**Calculated density, effective hole mass and effective electron mass of crystals with the rock-salt structure**

The density, effective hole mass and effective electron mass of 7 crystals with the rock-salt structure are given below. These values come from calculations with rev-vdW-DF2 in CP2K.

| crystal | density (g/cm³) | hole mass (mₑ) | electron mass (mₑ) |
|---|---|---|---|
| MgO | 3.46 | 0.9 | 0.344 |
| RbI | 3.56 | 1.0 | 0.313 |
| CaO | 3.33 | 0.8 | 0.553 |
| SrSe | 4.47 | 0.4 | 0.366 |
| LiI | 4.10 | 0.8 | 0.274 |
| PbTe | 7.73 | 0.1 | 0.121 |
| CaSe | 3.82 | 0.4 | 0.380 |

There is a general trend between the effective hole mass and the density. It is not strict, but a larger effective hole mass mostly means a lower density. RbI and CaO run against this tendency. Although RbI has the larger effective hole mass (1.0 mₑ, compared with 0.8 mₑ for CaO), its density of 3.56 g/cm³ is higher than the 3.33 g/cm³ of CaO. The highest density in the table belongs to PbTe, at 7.73 g/cm³. The lowest belongs to CaO, at 3.33 g/cm³.